The density and lattice parameter a of crystals of space group Pmmm that contain oxygen from calculation

All values in the table were calculated with PBEsol in VASP and give the density and lattice parameter a of 7 crystals of space group Pmmm that contain oxygen.

| crystal | density (g/cm³) | a (Å) |
|---|---|---|
| CaCuSO | 3.9 | 3.6339 |
| ZrHfSiSnO8 | 6.6 | 3.0920 |
| HfSiGe2O8 | 6.6 | 2.9252 |
| Ba2LaCu3O7 | 6.7 | 3.8692 |
| Ba2LaAg3O7 | 7.0 | 4.0055 |
| Ba2LaAu3O7 | 8.9 | 3.9645 |
| Ta2NbWO8 | 9.2 | 2.8193 |

The lattice parameter a ranges from 2.8193 Å for Ta2NbWO8 to 4.0055 Å for Ba2LaAg3O7. For these crystals, density and lattice parameter a are not clearly related. The 3 crystals that contain lanthanum have a mean lattice parameter a of 3.9464 Å, the others one of 3.1176 Å.